**Results for crystals that contain germanium: effective electron mass and band gap**

We calculated effective electron mass and band gap for 8 crystals that contain germanium. The method was PBE+D3(BJ) and the program was SIESTA 5.4.2. The results are collected in the table below. A different method, PBE, was used to relax the structures first.

| crystal | structure | electron mass (mₑ) | band gap (eV) |
|---|---|---|---|
| Ge3Sn3N8 | R-3m | 0.1 | 0.64 |
| Zn2GeSnN4 | Pc | 0.1 | 0.96 |
| Si3Ge3N8 | R-3m | 0.3 | 1.54 |
| Si2Ge3SnN8 | R-3m | 0.3 | 1.19 |
| Si3Ge3N8 | C2 | 0.4 | 2.79 |
| SiGe5N8 | R-3m | 0.4 | 2.07 |
| Si2GeN4 | Pm | 0.5 | 3.43 |
| SiGeO4 | C2 | 0.8 | 4.14 |

For the band gap, the two ends of the range are SiGeO4 and Ge3Sn3N8. SiGeO4 sits at the top with 4.14 eV, and Ge3Sn3N8 sits at the bottom with 0.64 eV. The effective electron mass and the band gap tend to move together. A crystal with a larger effective electron mass usually has a larger band gap as well.

Band gaps calculated with PBE+D3(BJ) are usually smaller than measured ones.